This table holds effective hole mass, effective electron mass and band gap for 12 crystals that contain oxygen. The values come from r2SCAN calculations in VASP 6.6.1.

| crystal | hole mass (mₑ) | electron mass (mₑ) | band gap (eV) |
|---|---|---|---|
| BaTiO3 (P3m1) | 3.44 | 1.63 | 2.4 |
| Ta2O5 (Cm) | 2.23 | 2.31 | 3.5 |
| Ba3Si6N2O12 (P-3) | 1.92 | 0.51 | 5.3 |
| ZrHfGe2O8 (P-1) | 1.87 | 0.51 | 3.2 |
| Ti2SiGeO8 (Immm) | 1.67 | 0.75 | 1.6 |
| Na2Ta4O11 (R-3c) | 1.57 | 1.74 | 4.0 |
| TiSi3O8 (Immm) | 1.44 | 1.62 | 2.3 |
| Li5SbO5 (C2/m) | 1.37 | 0.57 | 3.9 |
| Te6Br2O11 (Cmcm) | 1.11 | 0.92 | 3.0 |
| LaLuIn2O6 (I-42m) | 0.80 | 0.34 | 2.9 |
| ZrTiSn2O6 (Fm-3m) | 0.39 | 0.26 | 2.1 |
| Ca8Bi3AsO2 (Amm2) | 0.26 | 0.26 | 1.3 |

The effective hole mass tends to be larger where the effective electron mass is larger. One exception: TiSi3O8 has a larger effective electron mass than Ba3Si6N2O12 (1.62 mₑ against 0.51 mₑ), while its effective hole mass is smaller (1.44 mₑ against 1.92 mₑ). For BaTiO3 and TiSi3O8, the effective electron mass is close (1.63 mₑ, 1.62 mₑ), while the effective hole mass is not (3.44 mₑ, 1.44 mₑ).

Some of these crystals exist only on paper, and calculations of this kind cannot show whether all of them can be made.